This table gives the elastic constant C11, Poisson's ratio and lattice thermal conductivity at 300 K of 6 crystals that contain antimony. All values were calculated with PET-OMat-S using UPET.

| crystal | structure | C11 (GPa) | Poisson's ratio | lattice thermal conductivity at 300 K (W/(m K)) |
|---|---|---|---|---|
| Li2CuSb | F-43m | 68 | 0.2730 | 2.7 |
| Al3GaIn2Sb6 | P3m1 | 76 | 0.2732 | 9.2 |
| Ga6SbP5 | P3m1 | 121 | 0.2456 | 16.3 |
| Al5SbAs3P | R3m | 118 | 0.2579 | 25.6 |
| GaAlSb2 | R3m | 92 | 0.2479 | 28.1 |
| B2SbAs | P-4m2 | 238 | 0.1636 | 252.8 |

The lowest elastic constant C11 in this set is that of Li2CuSb (68 GPa), and the highest is that of B2SbAs (238 GPa). In general, the elastic constant C11 is lower where the Poisson's ratio is higher, though not in every case. This does not hold for Al3GaIn2Sb6 and Li2CuSb. Although the Poisson's ratio of Al3GaIn2Sb6 is higher (0.2732 compared with 0.2730), its elastic constant C11 of 76 GPa is higher than the 68 GPa of Li2CuSb.